Below are 11 films with (11-20) faces. For each, the table gives electron affinity and surface energy as calculated with PBE in SIESTA 5.4.2.

| crystal | crystal structure | film | electron affinity (eV) | surface energy (J/m²) |
|---|---|---|---|---|
| Ga2AsN(11-20) | P3m1 | 3.6 Å | 3.08 | 0.1 |
| GaInAs2(11-20) | R3m | 6.3 Å | 4.40 | 0.5 |
| Pb5SeS4(11-20) | R-3m | 4.3 Å | 2.89 | 0.3 |
| MgZnO2(11-20) | R3m | 6.5 Å | 3.33 | 1.3 |
| Sr2SO(11-20) | R-3m | 7.8 Å | 1.28 | 0.7 |
| Y2Se2S(11-20) | P-6m2 | 4.4 Å | 3.79 | 0.6 |
| Al2InP3(11-20) | P3m1 | 8.0 Å | 4.03 | 0.7 |
| GaBAs2(11-20) | P3m1 | 3.7 Å | 3.84 | 0.3 |
| KCrS2(11-20) | R-3m | 5.4 Å | 2.81 | 0.6 |
| LiNbO3(11-20) | R3c | 7.8 Å | 4.12 | 1.1 |
| ScGaIn2O6(11-20) | P-6m2 | 3.4 Å | 3.93 | 0.9 |

In this table, surface energy and electron affinity show no clear relation. The highest surface energy is that of MgZnO2(11-20), at 1.3 J/m². The lowest surface energy is that of Ga2AsN(11-20), at 0.1 J/m².